# Minimum direct gaps of crystals of space group R-3

For 7 crystals of space group R-3, the table gives the minimum direct gaps that HSE06 calculations in the unnamed code yield. Before these calculations, the crystal structures were relaxed with PBEsol. The mean atomic mass in the table follows from the formula rather than from the calculations.

| crystal | mean atomic mass (u) | minimum direct gap (eV) |
|---|---|---|
| YCu3Te3 | 94.6 | 1.8 |
| MgSnO3 | 38.2 | 4.6 |
| MgSiO3 | 20.1 | 8.1 |
| C | 12.0 | 6.0 |
| Sr3TeO6 | 48.6 | 5.5 |
| Ba2LaTaO6 | 69.1 | 5.3 |
| MgGeO3 | 29.0 | 5.9 |

Of all entries, MgSiO3 has the largest minimum direct gap, at 8.1 eV, and YCu3Te3 the smallest minimum direct gap, at 1.8 eV. The mean atomic mass and the minimum direct gap tend to move in opposite directions: a higher mean atomic mass usually comes with a smaller minimum direct gap. MgSiO3 runs against this tendency: its mean atomic mass is higher than that of C (20.1 u against 12.0 u), yet its minimum direct gap is larger (8.1 eV against 6.0 eV). The minimum direct gap drops steadily as we replace one element by the next one down its group: MgSiO3 8.1 eV, MgGeO3 5.9 eV, MgSnO3 4.6 eV.